The table gives the formation energy, lattice parameter a and density calculated for 11 crystals of space group Aem2. The calculations were performed with CP2K 2026.2 at the LDA level. No calculation is involved in the mean atomic mass, which is fixed by the formula of each compound.

```
crystal     formation energy (eV/atom)   a (Å)  mean atomic mass (u)  density (g/cm³)
Mg4Te2SeS                        −1.04  8.6622                 57.93              3.4
VMoSi2Ge2                        −0.31  9.0202                 58.05              7.2
GaInAs2                          −0.26  8.2772                 83.60              5.6
ZrCdCu2Te4                       −0.23  8.6921                105.14              6.0
CdCu2SnTe4                       −0.11  8.7994                108.58              6.2
CdSnAs2                          −0.06  8.5328                 95.24              5.8
CdCu2SiTe4                       −0.05  8.4660                 97.25              5.9
CdSiAs2                          −0.05  8.2039                 72.58              5.1
Cu2HgSiTe4                       −0.05  8.5286                108.27              6.6
Cd2GeSnAs4                       −0.04  8.3920                 89.48              5.7
CdGeAs2                          −0.03  8.2837                 83.72              5.7
```

Of all entries, VMoSi2Ge2 shows the largest lattice parameter a (9.0202 Å) and CdSiAs2 the smallest (8.2039 Å). A larger lattice parameter a is generally accompanied by a higher density, although the trend is not strict. This tendency does not hold for Mg4Te2SeS and Cd2GeSnAs4. Although Mg4Te2SeS has the larger lattice parameter a of the two (8.6622 Å against 8.3920 Å), its density, 3.4 g/cm³, is lower than that of Cd2GeSnAs4, 5.7 g/cm³. A further exception is found for ZrCdCu2Te4 and Cu2HgSiTe4. Although the lattice parameter a of ZrCdCu2Te4 is larger (8.6921 Å against 8.5286 Å), its density is lower (6.0 g/cm³ against 6.6 g/cm³). Down the group, the lattice parameter a increases monotonically: CdSiAs2 8.2039 Å, CdGeAs2 8.2837 Å, CdSnAs2 8.5328 Å.